Comparing band gaps across crystals that contain cadmium

Below are 16 crystals that contain cadmium. Their band gaps come from calculations with PBEsol, run in FLEUR. The crystal structures were relaxed beforehand with r2SCAN, a different method from the one used for these values. The mean atomic mass is not a calculated result. It follows directly from the formula of each crystal.

```
crystal     structure  band gap (eV)  mean atomic mass (u)
CdSn3S4         Pm-3m          0.000                    75
CdMoSnO6         P312          1.835                    47
YCd3            Fm-3m          0.000                   107
LiCdPtSn        F-43m          0.000                   108
Cd4TeSeS2          Cm          0.324                    90
Zn3CdO4          Amm2          0.291                    47
MgZn2CdTe4         Cm          1.130                    97
CdF2           P6_222          3.716                    50
CdBiO3             R3          0.923                    74
LaCd        CsCl type          0.000                   126
HgCdTe2        Pmc2_1          0.000                   142
BaCd2P2         P-3m1          0.672                    85
Cd2HgTe2Se       P3m1          0.000                   127
CdAu5           F-43m          0.000                   183
Cd2SeS         P6_3mc          0.590                    84
ZnCdTe2          P3m1          0.617                   108
```

The band gap and the mean atomic mass tend to move in opposite directions. A crystal with a larger band gap usually has a lower mean atomic mass. The tendency does not hold everywhere. Take ZnCdTe2 and CdSn3S4. The band gap of ZnCdTe2 is 0.617 eV and that of CdSn3S4 is 0.000 eV, so ZnCdTe2 has the larger band gap. Even so, the mean atomic mass of ZnCdTe2 is higher than that of CdSn3S4, 108 u compared with 75 u.

The band gaps here come from PBEsol, and such band gaps are usually smaller than measured ones.